Crystals of the CsCl type: lattice parameter a and Young's modulus

Below are 19 crystals of the CsCl type. For each, lattice parameter a and Young's modulus were computed with PET-OMat-S in UPET 0.3.1.

```
crystal	a (Å)	Young's modulus (GPa)
AlCo	2.85	256.08
AlRu	3.01	247.06
VRu	3.01	186.85
MoSi	3.04	163.84
TiCo	2.98	163.07
GaCo	2.88	157.33
NiB	2.51	129.22
InCo	3.12	120.93
YRh	3.43	115.08
VCr	2.91	114.82
ScAl	3.38	100.54
TiCu	3.08	100.44
ErZn	3.54	83.13
MnZn	3.01	81.63
GdZn	3.61	75.49
LaAg	3.83	50.47
CePt	3.57	32.25
CdAu	3.39	31.95
SrCa	4.56	14.78
```

The Young's modulus of AlCo is the highest here, at 256.08 GPa. That of SrCa is the lowest, at 14.78 GPa. Where the Young's modulus is higher, the lattice parameter a is mostly smaller. Compare AlRu with NiB. The Young's modulus is 247.06 GPa for AlRu and 129.22 GPa for NiB. The lattice parameter a is 3.01 Å and 2.51 Å. So AlRu has the higher Young's modulus and yet the larger lattice parameter a. Of the crystals, 3 contain aluminium. Their mean Young's modulus is 201.23 GPa, against 101.33 GPa for the others.